### Results for crystals that contain zirconium: formation energy, volume per atom and density

For 13 crystals that contain zirconium, the formation energy, volume per atom and density were calculated with r2SCAN, using VASP. The results are collected in the following table. The mean atomic mass listed in the table followed from the formula alone, not from the calculations.

| crystal | structure | formation energy (eV/atom) | mean atomic mass (u) | volume per atom (Å³) | density (g/cm³) |
|---|---|---|---|---|---|
| Zr2Hf4CN5 | Cm | -1.88 | 81.54 | 11.853 | 11.423 |
| ZrHf3O8 | P2/m | -3.85 | 62.89 | 12.518 | 8.343 |
| Zr2HfTiN2 | Pm | -1.41 | 72.80 | 14.969 | 8.076 |
| Zr3HfTi2N6 | Amm2 | -1.95 | 52.66 | 11.273 | 7.757 |
| Zr2InC | P6_3/mmc | -0.87 | 77.32 | 18.422 | 6.970 |
| Zr4N3 | R3m | -1.71 | 58.13 | 13.863 | 6.963 |
| Sr2ZrTaO6 | I4/m | -3.39 | 54.34 | 13.559 | 6.655 |
| ZrSiGe | F222 | -0.52 | 63.98 | 17.310 | 6.138 |
| ZrTiPd2Si4 | Pm | -0.53 | 58.03 | 15.733 | 6.125 |
| ZrHfGe2Se8 | C222 | -0.64 | 87.23 | 27.523 | 5.263 |
| ZrV2Si6 | C222 | -0.40 | 40.18 | 13.911 | 4.796 |
| MgZr | R-3m | 0.07 | 57.76 | 22.398 | 4.283 |
| ScZrAl6 | Fm-3m | -0.50 | 37.26 | 17.033 | 3.632 |

Crystals with a higher formation energy tended to have a lower density. One exception was Zr2HfTiN2: its formation energy was higher than that of Sr2ZrTaO6 (-1.41 eV/atom against -3.39 eV/atom), yet its density, 8.076 g/cm³, was higher than the 6.655 g/cm³ of Sr2ZrTaO6. Of all the crystals listed, Zr2Hf4CN5 had the highest density and ScZrAl6 the lowest. The mean density was 8.555 g/cm³ for the 4 crystals that contain nitrogen and 5.801 g/cm³ for the others.